Crystals of four elements compared by longitudinal speed of sound and Young's modulus

The table below gives the calculated longitudinal speed of sound and Young's modulus of 8 crystals of four elements, obtained with BLYP in SIESTA 5.4.2.

| crystal | structure | longitudinal speed of sound (km/s) | Young's modulus (GPa) |
|---|---|---|---|
| AlB2PN2 | P3m1 | 10.36 | 258 |
| LaGa2BiO6 | R3 | 4.86 | 138 |
| ScGa2BiO6 | R3 | 5.02 | 119 |
| SrCa3Hg2Sn2 | P-4m2 | 3.36 | 57 |
| Sr3CaHg2Sn2 | P-4m2 | 3.28 | 55 |
| Na2Li4HgPb | P4/mmm | 2.80 | 26 |
| CsRbSiF6 | F-43m | 2.81 | 17 |
| CsRbGeF6 | F-43m | 2.33 | 12 |

- The highest longitudinal speed of sound belongs to AlB2PN2 (10.36 km/s), the lowest longitudinal speed of sound to CsRbGeF6 (2.33 km/s).
- Crystals with a higher Young's modulus tend to have a higher longitudinal speed of sound as well.
- Not every pair fits. LaGa2BiO6 has a Young's modulus of 138 GPa and ScGa2BiO6 one of 119 GPa, yet the longitudinal speed of sound of LaGa2BiO6 (4.86 km/s) is lower than that of ScGa2BiO6 (5.02 km/s).